The following table brings together 8 crystals of space group P6_3mc that contain bismuth, with density, lattice parameter c and formation energy for each, as calculated with r2SCAN+D3(BJ) in the unnamed program.

```
crystal  density (g/cm³)  c (Å)  formation energy (eV/atom)
NbSi2Bi              5.6  15.29                       0.697
BiTeCl               6.2  12.64                      -0.712
BiTeBr               6.5  13.29                      -0.644
BiTeI                6.6  14.09                      -0.533
VBiC2                6.9  14.14                       0.831
NbBiC2               7.1  14.70                       0.676
BiTeF                7.3  10.82                      -1.206
TaBiC2               9.0  14.76                       0.608
```

There is a general trend linking the two properties. Crystals whose lattice parameter c is larger mostly have a formation energy that is higher too. TaBiC2 and VBiC2 go against the tendency: TaBiC2 has the larger lattice parameter c of the two (14.76 Å against 14.14 Å), while its formation energy is lower (0.608 eV/atom against 0.831 eV/atom). At one end of the range stands NbSi2Bi, whose lattice parameter c of 15.29 Å is the largest here. At the other end is BiTeF, with 10.82 Å. Replacing a single element with the next one down its group of the periodic table raises the lattice parameter c at every step: VBiC2 14.14 Å, NbBiC2 14.70 Å, TaBiC2 14.76 Å. Close as BiTeI and VBiC2 are in lattice parameter c (14.09 Å and 14.14 Å), they stand well apart in formation energy: -0.533 eV/atom for BiTeI, 0.831 eV/atom for VBiC2.